The table below lists 8 point defects in crystals that contain sulfur with their gap between filled and empty levels, maximum shift of a host atom, defect formation energy and outward shift of the neighbours, all of them calculated with r2SCAN+D3(BJ) in the unnamed plane-wave code.

```
crystal     crystal structure                                              defect  gap between filled and empty levels (eV)  max. shift of a host atom (Å)  defect formation energy (eV)  mean outward shift of neighbours (Å)
In6Se5S                    Cm          In vacancy (site 2 of 6), cell of 35 atoms                                     0.000                            1.4                         2.867                                -0.755
Cu2SO4                   Fddd                         O vacancy, cell of 27 atoms                                     1.410                            0.3                         2.861                                -0.278
Mo3TeSeS4                  Cm    Se-on-S antisite (site 2 of 4), cell of 27 atoms                                     0.920                            0.0                         0.461                                 0.013
Ga8Se5S3                 P3m1          Ga vacancy (site 1 of 8), cell of 47 atoms                                     0.000                            0.6                         3.635                                 0.015
WMo3Se6S2                  Cm          Mo vacancy (site 1 of 3), cell of 23 atoms                                     0.162                            0.5                         5.610                                 0.019
Hf2SnSe3S3               P3m1    Se-on-S antisite (site 1 of 3), cell of 63 atoms                                     0.526                            0.0                         0.507                                 0.032
ZrSnSe2S2                P3m1  Sn-on-Se antisite (next to 3 Sn), cell of 24 atoms                                     0.000                            0.1                         2.001                                 0.046
ZrTiSe2S2                P3m1                        Zr vacancy, cell of 23 atoms                                     0.467                            1.1                         6.934                                 0.177
```

Knowing the defect formation energy of a crystal here doesn't tell you much about its outward shift of the neighbours, since the two aren't related in any obvious way. The defect formation energy of the In vacancy in In6Se5S is 2.867 eV and that of the O vacancy in Cu2SO4 is 2.861 eV, about the same. Their outward shifts of the neighbours, though, come out quite different: -0.755 Å and -0.278 Å. If you run down the column, the Zr vacancy in ZrTiSe2S2 has the largest outward shift of the neighbours at 0.177 Å, and the In vacancy in In6Se5S has the smallest at -0.755 Å.